For each of 11 crystals of space group P2/c that contain oxygen, the table records the lattice parameter c, effective electron mass and volume per atom as calculated with r2SCAN in the unnamed code.

| crystal | c (Å) | electron mass (mₑ) | volume per atom (Å³) |
|---|---|---|---|
| MgWO4 | 4.9225 | 2.246 | 10.9 |
| NbGaO4 | 4.9502 | 1.081 | 10.6 |
| TaGaO4 | 4.9660 | 0.924 | 10.6 |
| AlGaCu2O4 | 5.0282 | 0.585 | 10.4 |
| NbTlO4 | 5.2217 | 0.882 | 12.8 |
| YTaO4 | 5.3050 | 1.705 | 12.3 |
| NbBiO4 | 5.3786 | 1.303 | 13.2 |
| SnSiO3 | 5.3787 | 0.372 | 13.3 |
| LaTaO4 | 5.4802 | 1.620 | 13.8 |
| ZrTiO4 | 5.7718 | 0.763 | 12.9 |
| ZrHfO4 | 6.0160 | 0.647 | 14.2 |

As a rule, though not without exceptions, the crystals whose lattice parameter c is larger also have the larger volume per atom. One exception is AlGaCu2O4: its lattice parameter c of 5.0282 Å is larger than the 4.9225 Å of MgWO4, but its volume per atom, 10.4 Å³, is smaller than that of MgWO4, 10.9 Å³. ZrTiO4 and SnSiO3 also depart from the tendency: ZrTiO4 has the larger lattice parameter c (5.7718 Å against 5.3787 Å), yet its volume per atom of 12.9 Å³ is smaller than the 13.3 Å³ of SnSiO3. In this table the largest lattice parameter c belongs to ZrHfO4 (6.0160 Å) and the smallest to MgWO4 (4.9225 Å). Among the entries, 3 crystals contain gallium. Their mean lattice parameter c is 4.9815 Å, while that of the others is 5.4343 Å.